Computed density and volume per atom for a set of crystals of two elements

The table below collects the calculated density and volume per atom of 13 crystals of two elements, obtained with PBE in the unnamed code. Only the mean atomic mass was not calculated, since it follows directly from the formula.

```json
[
  {"crystal": "Co2Si", "structure": "P4/mmm", "mean atomic mass (u)": 48.65, "density (g/cm³)": 6.5, "volume per atom (Å³)": 12.5},
  {"crystal": "Al2Ni", "structure": "CdI2 type", "mean atomic mass (u)": 37.55, "density (g/cm³)": 4.5, "volume per atom (Å³)": 13.9},
  {"crystal": "Cu3Mo2", "structure": "P-3m1", "mean atomic mass (u)": 76.51, "density (g/cm³)": 9.1, "volume per atom (Å³)": 13.9},
  {"crystal": "V2O5", "structure": "I4/mmm", "mean atomic mass (u)": 25.98, "density (g/cm³)": 2.8, "volume per atom (Å³)": 15.6},
  {"crystal": "WMo2", "structure": "CdI2 type", "mean atomic mass (u)": 125.25, "density (g/cm³)": 13.1, "volume per atom (Å³)": 15.9},
  {"crystal": "CdMo3", "structure": "Cu3Au type", "mean atomic mass (u)": 100.06, "density (g/cm³)": 10.1, "volume per atom (Å³)": 16.5},
  {"crystal": "Si2Ge", "structure": "R3m", "mean atomic mass (u)": 42.93, "density (g/cm³)": 3.5, "volume per atom (Å³)": 20.3},
  {"crystal": "ReBr2", "structure": "fluorite", "mean atomic mass (u)": 115.34, "density (g/cm³)": 9.2, "volume per atom (Å³)": 20.8},
  {"crystal": "Na2B", "structure": "R3m", "mean atomic mass (u)": 18.93, "density (g/cm³)": 1.3, "volume per atom (Å³)": 24.1},
  {"crystal": "CsTa2", "structure": "P6/mmm", "mean atomic mass (u)": 164.94, "density (g/cm³)": 11.3, "volume per atom (Å³)": 24.3},
  {"crystal": "Ag2Sb3", "structure": "P-3m1", "mean atomic mass (u)": 116.20, "density (g/cm³)": 7.5, "volume per atom (Å³)": 25.8},
  {"crystal": "Ca2P", "structure": "antifluorite", "mean atomic mass (u)": 37.04, "density (g/cm³)": 2.3, "volume per atom (Å³)": 26.5},
  {"crystal": "Sr2V", "structure": "I4/mmm", "mean atomic mass (u)": 75.39, "density (g/cm³)": 3.2, "volume per atom (Å³)": 38.6}
]
```

Of the crystals listed, WMo2 has the highest density, 13.1 g/cm³, and Na2B the lowest, 1.3 g/cm³. Broadly, the density and the mean atomic mass move in the same direction: the higher the one, the higher the other, with some exceptions. An exception appears with Al2Ni and Sr2V. Although Al2Ni has the higher density (4.5 g/cm³ against 3.2 g/cm³), its mean atomic mass of 37.55 u is lower than the 75.39 u of Sr2V. Although the atoms of Sr2V are heavier than those of Al2Ni, each occupies more space, 38.6 Å³ against 13.9 Å³, and this makes Sr2V the less dense crystal. Another counterexample involves CdMo3 and Ag2Sb3. The density of CdMo3 is higher, at 10.1 g/cm³ against 7.5 g/cm³ for Ag2Sb3, whereas its mean atomic mass, 100.06 u, is lower than that of Ag2Sb3, 116.20 u. Compared with CdMo3, Ag2Sb3 has the heavier atoms, yet its volume per atom of 25.8 Å³, against 16.5 Å³, is enough to make it the less dense of the two. Splitting the table, the 3 crystals that contain molybdenum average 10.8 g/cm³ in density, and the rest 5.2 g/cm³.